## Table of elastic constant C44, Debye temperature and effective hole mass for crystals of space group I-4m2

Listed below are 11 crystals of space group I-4m2 with their elastic constant C44, Debye temperature and effective hole mass. All values were calculated with LDA in CP2K 2026.2.

```
crystal,C44 (GPa),elastic Debye temperature (K),hole mass (mₑ)
AlGa2N3,164.8,695.4,0.5
Al2BAs2P,69.7,496.6,0.3
AlGa2P3,68.0,470.3,0.2
Al3AsP2,60.7,485.0,0.3
Al5As2P3,60.1,473.9,0.3
Al2GaAs2P,58.9,407.3,0.2
Al2InAsP2,53.6,388.9,0.2
Al2TlP3,52.2,357.6,0.2
Al2InAs2P,49.1,352.6,0.2
Al3SbAs2,48.8,353.4,0.2
Al2InSbP2,48.2,350.6,0.2
```

The elastic constant C44 is highest for AlGa2N3 (164.8 GPa) and lowest for Al2InSbP2 (48.2 GPa). A tendency can be seen for the elastic constant C44 to be higher where the Debye temperature is higher.

Against this tendency, Al3AsP2 has a higher Debye temperature than AlGa2P3 (485.0 K against 470.3 K) and still a lower elastic constant C44 (60.7 GPa against 68.0 GPa). For the 3 crystals that contain gallium, the mean elastic constant C44 is 97.2 GPa. For the remaining ones, it is 55.3 GPa.